**Calculated density and density of states near the Fermi level for crystals that contain phosphorus**

Calculated density and density of states near the Fermi level of 12 crystals that contain phosphorus (PBE, VASP). The formula alone gives the mean atomic mass. It is not a calculated result.

| crystal | structure | density (g/cm³) | DOS within 0.2 eV of the Fermi level (states/eV per atom) | mean atomic mass (u) |
|---|---|---|---|---|
| Li4SiSnP4 | Amm2 | 2.674 | 0.214 | 29.8 |
| BaNaP6 | Cm | 3.049 | 0.188 | 43.3 |
| PdB3P3 | Amm2 | 3.363 | 0.129 | 33.1 |
| GaB4PN4 | R3m | 4.045 | 0.036 | 20.0 |
| GaSb2AsP2 | P3m1 | 4.052 | 0.198 | 75.0 |
| MgIn2SbP | P6_3mc | 5.015 | 0.218 | 81.3 |
| Bi4P3Cl3 | Cm | 5.915 | 0.257 | 103.5 |
| ZrCu2P2 | P-3m1 | 5.958 | 0.142 | 56.1 |
| Be3InBi2P | P-6m2 | 6.310 | 0.361 | 84.4 |
| Nb4PC2S | P-6m2 | 6.941 | 0.425 | 57.3 |
| TaNbP2 | Pmmn | 8.601 | 0.617 | 84.0 |
| FeAuP | P-62m | 10.230 | 0.830 | 94.6 |

The highest density of states near the Fermi level belongs to FeAuP, at 0.830 states/eV per atom. The lowest density of states near the Fermi level belongs to GaB4PN4, at 0.036 states/eV per atom. Crystals with a higher density of states near the Fermi level mostly have a higher mean atomic mass.

The trend does not hold for Li4SiSnP4 and ZrCu2P2. Li4SiSnP4 has the higher density of states near the Fermi level, 0.214 states/eV per atom against 0.142 states/eV per atom, but its mean atomic mass is lower, 29.8 u against 56.1 u. For Li4SiSnP4 the density of states near the Fermi level is 0.214 states/eV per atom and the mean atomic mass 29.8 u, for MgIn2SbP they are 0.218 states/eV per atom and 81.3 u. Similar density of states near the Fermi level, clearly different mean atomic mass.

Measured volumes are usually slightly smaller than those from PBE, so measured densities are slightly higher.